The density and lattice parameter a of crystals of space group R-3c that contain nickel

Using PBEsol in GPAW, I worked out the density and lattice parameter a for 7 crystals of space group R-3c that contain nickel, and these calculated values make up the table below. The mean atomic mass in the table is not a calculated result, as it follows directly from the chemical formula.

| crystal | density (g/cm³) | mean atomic mass (u) | a (Å) |
|---|---|---|---|
| LaNiO3 | 7.4 | 49.12 | 5.4155 |
| Al5Ni | 3.6 | 32.27 | 4.6873 |
| NiH3 | 4.3 | 15.43 | 4.0089 |
| NiBr3 | 5.6 | 74.60 | 6.1144 |
| NiCl3 | 3.7 | 41.26 | 5.7497 |
| NiF3 | 4.5 | 28.92 | 4.7737 |
| NiCO3 | 4.5 | 23.74 | 4.5729 |

The lattice parameter a ranges from 4.0089 Å for NiH3 up to 6.1144 Å for NiBr3. In most cases a larger lattice parameter a goes with a higher mean atomic mass.

NiCl3 and LaNiO3 are a case where the tendency fails, since NiCl3 has the larger lattice parameter a (5.7497 Å compared with 5.4155 Å) but a mean atomic mass that is lower (41.26 u compared with 49.12 u). Along NiF3 4.7737 Å, NiCl3 5.7497 Å, NiBr3 6.1144 Å the lattice parameter a grows with each step down the group.